**Calculated mean nearest-neighbour distance and density of crystals of space group C2 that contain oxygen**

For 15 crystals of space group C2 that contain oxygen, the mean nearest-neighbour distance and density were computed at the SevenNet-0 level with SevenNet. The results are collected in the table.

| crystal | mean nearest-neighbour distance (Å) | density (g/cm³) |
|---|---|---|
| MgZn3Cd2O6 | 2.0399 | 5.420 |
| Ga2Cd4AgAuO8 | 2.0200 | 6.745 |
| Li4TaNb2BiO12 | 2.0154 | 5.111 |
| TiSnO4 | 1.8769 | 2.632 |
| Hf3GeO8 | 1.8625 | 3.645 |
| LaYSi2O7 | 1.7694 | 4.234 |
| LaScSi2O7 | 1.7490 | 4.064 |
| YScSi2O7 | 1.7415 | 3.640 |
| ScInSi2O7 | 1.7281 | 4.076 |
| HfSi4Ge2SnO16 | 1.6698 | 3.273 |
| Si2SnO6 | 1.6680 | 3.332 |
| HfSi2GeO8 | 1.6655 | 3.131 |
| HfSi3O8 | 1.6519 | 2.855 |
| AlGa2P3O12 | 1.5870 | 3.041 |
| Si2SnCO8 | 1.5633 | 3.401 |

Among the crystals listed, Ga2Cd4AgAuO8 has the highest density, at 6.745 g/cm³, and TiSnO4 the lowest, at 2.632 g/cm³. Crystals with a higher density tend to have a larger mean nearest-neighbour distance as well. This tendency is not followed by Si2SnCO8 and TiSnO4. Although Si2SnCO8 has the higher density (3.401 g/cm³ against 2.632 g/cm³), its mean nearest-neighbour distance is smaller (1.5633 Å against 1.8769 Å). The mean density amounts to 3.159 g/cm³ among the 4 crystals that contain tin and to 4.178 g/cm³ among the rest.